Using the unnamed code with r2SCAN, change in volume per atom and substitution energy were calculated for 19 point defects in crystals that contain nickel. The table gives the results.

```
crystal,crystal structure,defect,change in volume (%),substitution energy (eV)
GeNi2O4,spinel,"Bi-doped, cell of 28 atoms",6.8,3.6
Co2NiSi6,P-3m1,"Sb-doped, cell of 36 atoms",2.3,1.9
LiNi2P2,I4/mmm,"Cd-doped, cell of 25 atoms",2.0,1.8
NiSi,P2_13,"Sn-doped, cell of 32 atoms",2.9,1.6
HfNi2Si2,I4/mmm,"Zn-doped, cell of 25 atoms",0.7,1.6
Ni2SiO4,spinel,"Cu-doped, cell of 28 atoms",0.3,1.4
ScNi2,cubic Laves,"Ca-doped, cell of 24 atoms",1.4,1.3
CoNi2Si6,Immm,"As-doped, cell of 36 atoms",1.3,1.2
Co2Ni2Si7Ge,Fmm2,"Cu-doped, cell of 24 atoms",0.5,1.2
Co3NiSi8,I4/mmm,"Fe-doped, cell of 48 atoms",0.0,1.2
Ga5Ni,I4/mcm,"Cu-doped, cell of 24 atoms",1.4,1.0
Rb4Ni3Pd3S8,C2,"Ga-doped, cell of 36 atoms",1.6,0.9
Ni2Ge,P6_3/mmc,"Fe-doped, cell of 36 atoms",0.4,0.8
ThNi,Pnma,"Cu-doped, cell of 32 atoms",0.1,0.5
FeNiPt2,P4/mmm,"Cu-doped, cell of 32 atoms",-0.3,0.4
NiTe,NiAs type,"Cu-doped, +0.5% biaxial strain in the (0001) plane, cell of 32 atoms",0.4,0.3
FeNi,P4/mmm,"Co-doped, cell of 32 atoms",-0.3,0.0
NiSb,NiAs type,"Sn-doped, cell of 32 atoms",-0.2,-0.1
Co2NiS4,I4_1/amd,"Si-doped, cell of 28 atoms",1.3,-0.3
```

Crystals with a higher substitution energy mostly have a larger change in volume per atom as well, though not in every case. Fe-doped Co3NiSi8 and Si-doped Co2NiS4 go against this: Fe-doped Co3NiSi8 has the higher substitution energy (1.2 eV against −0.3 eV), yet its change in volume per atom is smaller, 0.0 % against 1.3 %. Averaged over the 3 crystals that contain germanium, the change in volume per atom is 2.6 %, against 0.9 % for the rest. Defect energies are for neutral defects, with atoms exchanged with the pure elements.